Table of distance to the site's neighbours, substitution energy and change in volume per atom for point defects in crystals that contain aluminium

For 15 point defects in crystals that contain aluminium we calculated the distance to the site's neighbours, substitution energy and change in volume per atom with PBEsol, using the unnamed plane-wave code, and the results are collected in the following table.

\begin{tabular}{lrrrrr}
\hline
crystal & crystal structure & defect & mean distance to neighbours (Å) & substitution energy (eV) & change in volume (\%) \\
\hline
LaAlO3 & R-3c & Ni-doped, cell of 70 atoms & 1.93 & 6.492 & 0.22 \\
Al6C3N2 & R-3m & Ga-doped, cell of 44 atoms & 1.93 & 1.098 & 0.22 \\
ScZnAlO4 & R3m & Li-doped, −3\% biaxial strain in the (0001) plane, cell of 28 atoms & 1.95 & 0.665 & -0.45 \\
AlN & zinc blende & P-doped, cell of 54 atoms & 2.18 & 4.354 & 2.81 \\
Al4Bi2O9 & Pbam & Cd-doped, cell of 30 atoms & 2.18 & 7.330 & 4.76 \\
TiNbAl2Ru4 & R-3m & Mo-doped, cell of 32 atoms & 2.60 & 0.713 & -0.41 \\
NbAlRu2 & Heusler & Si-doped, cell of 32 atoms & 2.62 & 0.194 & -0.53 \\
Al6InSb7 & R3m & Ga-doped, cell of 56 atoms & 2.64 & -0.210 & -0.70 \\
TiAl3 & Cu3Au type & Si-doped, cell of 64 atoms & 2.77 & 0.224 & -0.29 \\
LiZrAlPd & F-43m & Na-doped, cell of 32 atoms & 2.79 & 1.605 & 1.19 \\
Zn2Al7 & P-31m & Cd-doped, cell of 27 atoms & 2.87 & 0.361 & 1.82 \\
Al4Ga2Sb5As & P3m1 & Pb-doped, cell of 48 atoms & 2.90 & 1.228 & 1.51 \\
Al & hcp & In-doped, cell of 48 atoms & 2.92 & 0.690 & 1.31 \\
Ti5Al2C3 & R-3m & Zn-doped, cell of 40 atoms & 2.96 & 0.719 & -0.07 \\
Mg2AlIn & P2/m & Zn-doped, cell of 32 atoms & 3.09 & -0.036 & -0.35 \\
\hline
\end{tabular}

- On the whole, the change in volume per atom goes up with the substitution energy: where the substitution energy is higher, the change in volume per atom tends to be larger too.
- The tendency does not hold everywhere. Compare Ni-doped LaAlO3 and Cd-doped Zn2Al7: the substitution energy is 6.492 eV for Ni-doped LaAlO3 and 0.361 eV for Cd-doped Zn2Al7, while the change in volume per atom is 0.22 % for Ni-doped LaAlO3 and 1.82 % for Cd-doped Zn2Al7, so the change in volume per atom of Ni-doped LaAlO3 is smaller.
- Ga-doped Al6C3N2 and In-doped Al are another exception: Ga-doped Al6C3N2 has the higher substitution energy (1.098 eV against 0.690 eV), yet its change in volume per atom is smaller, at 0.22 % compared with 1.31 %.
- The substitution energy spans from −0.210 eV for Ga-doped Al6InSb7 to 7.330 eV for Cd-doped Al4Bi2O9.
- Averaged over the 3 crystals that contain oxygen, the substitution energy is 4.829 eV. For the rest it is 0.912 eV.